Shown below are 6 crystals that contain manganese with their Fermi velocity and maximum atomic spin moment. All values were calculated with BLYP using SIESTA 5.4.2. Structural relaxation was done beforehand with PBEsol, a different method from that of the calculations themselves.

| crystal | structure | mean Fermi velocity (×10⁵ m/s) | max. spin moment of an atom (μB) |
|---|---|---|---|
| V2MnFe | P4/mmm | 2.610 | 0.78 |
| MnAl | CsCl type | 2.721 | 1.77 |
| Mn2CoNi | P4/mmm | 2.550 | 3.11 |
| MnIr | CsCl type | 3.389 | 3.30 |
| MnCoNiPd | Pmm2 | 2.801 | 3.32 |
| MnNi2Sn | Heusler | 4.389 | 3.55 |

- The maximum atomic spin moment ranges from 0.78 μB for V2MnFe to 3.55 μB for MnNi2Sn.
- Crystals with a larger maximum atomic spin moment tend to have a higher Fermi velocity as well.
- One counterexample is Mn2CoNi, whose maximum atomic spin moment of 3.11 μB is larger than that of V2MnFe (0.78 μB), although its Fermi velocity, 2.550 ×10⁵ m/s, is lower than the 2.610 ×10⁵ m/s of V2MnFe.
- Of the crystals listed, 3 contain nickel. Their mean maximum atomic spin moment is 3.33 μB, while that of the others is 1.95 μB.